## Computed net spin moment per atom, work function and density of states near the Fermi level for films that contain carbon

The table below lists the net spin moment per atom, work function and density of states near the Fermi level of 12 films that contain carbon, all of which were calculated with PBEsol in VASP.

```
crystal              crystal structure                     film  net moment per atom (μB)  work function (eV)  DOS within 0.2 eV of the Fermi level (states/eV per atom)
Nb2CrCN2(001)                     Immm                   13.8 Å                     0.375                 3.5                                                        0.5
Ta4V2C3(10-10)                       –    8 Å, V at the surface                     0.287                 3.4                                                        0.7
GdC2(110)                       I4/mmm                    5.2 Å                     2.305                 2.6                                                        0.4
Co2C(001)                         Pnnm                    7.1 Å                     0.330                 5.1                                                        1.1
Ti3V10Cr2C10(11-20)                  –   7 Å, Cr at the surface                     0.142                 4.0                                                        0.7
Zr3TiW2C6(11-20)                     –   9 Å, Ti at the surface                     0.013                 3.2                                                        0.4
Hf2CrCN2(11-20)                   P3m1                    7.9 Å                     0.205                 3.5                                                        0.3
Co3B2C(010)                          –   11 Å, C at the surface                     0.032                 4.5                                                        0.6
Zr2VCN2(010)                      Imm2                    6.7 Å                     0.060                 3.1                                                        0.3
Hf2VCN2(010)                      Imm2                    6.6 Å                     0.072                 3.1                                                        0.3
TaV3C2(10-10)                        –  10 Å, Ta at the surface                     0.020                 3.8                                                        0.7
NbV3C2(10-10)                        –  10 Å, Nb at the surface                     0.009                 3.4                                                        0.7
```

Across this table, the net spin moment per atom and the density of states near the Fermi level show no clear relation to each other.